### Computed densities of states near the Fermi level for a set of crystals of space group Pmm2

For 12 crystals of space group Pmm2, the densities of states near the Fermi level were computed with LAK. The program used was VASP. The table summarises the results. The crystal structures used here had previously been relaxed with PBE. Only the mean atomic mass is not a calculated quantity here, as it follows from the formula.

| crystal | DOS within 0.2 eV of the Fermi level (states/eV per atom) | mean atomic mass (u) |
|---|---|---|
| ZrNi6Mo | 0.77 | 67.42 |
| KLaPt2Sb2 | 0.51 | 135.28 |
| LuZrNbAl | 1.20 | 96.52 |
| Be3BiSb | 0.11 | 71.56 |
| Sn2TeN | 0.33 | 94.76 |
| LuHfNbAl | 1.08 | 118.34 |
| LuTiNbAl | 0.88 | 85.68 |
| Lu2In3Sn3 | 0.48 | 131.32 |
| ZnAg2Au | 0.25 | 119.52 |
| Fe2Ni3Pd2Ru | 0.48 | 75.21 |
| ZrCo6Mo | 0.93 | 67.60 |
| Si3SnPbC3 | 0.15 | 55.77 |

The density of states near the Fermi level ranges from 0.11 states/eV per atom for Be3BiSb to 1.20 states/eV per atom for LuZrNbAl. Knowing the density of states near the Fermi level of a crystal in this table does not allow a reliable guess at its mean atomic mass. The series LuTiNbAl 0.88 states/eV per atom, LuZrNbAl 1.20 states/eV per atom, LuHfNbAl 1.08 states/eV per atom is instructive. Only one element changes, moving down a group of the periodic table, but the density of states near the Fermi level does not change in one direction throughout.